### Band gap, electron affinity and ionisation energy across sheets that contain sulfur

Below are r2SCAN+D4 values of band gap, electron affinity and ionisation energy for 6 sheets that contain sulfur, obtained with VASP. Geometries come from an earlier relaxation with PBE+D3(BJ).

```
crystal,form,band gap (eV),electron affinity (eV),ionisation energy (eV)
MgAl2S4,single layer,2.6,3.0,5.58
Ga2SeS,2 layers,2.2,3.7,5.86
Al2SeS,2 layers,2.0,4.0,6.06
Bi2Te2S,3 layers,0.6,4.5,5.14
In2SeS,2 layers,1.6,4.6,6.21
InS,3 layers,1.6,4.7,6.24
```

Where the electron affinity is larger, the band gap is usually smaller. InS and Bi2Te2S run against this trend. The electron affinity of InS is larger (4.7 eV against 4.5 eV), but its band gap is larger (1.6 eV against 0.6 eV). Extremes of band gap: MgAl2S4 at 2.6 eV and Bi2Te2S at 0.6 eV.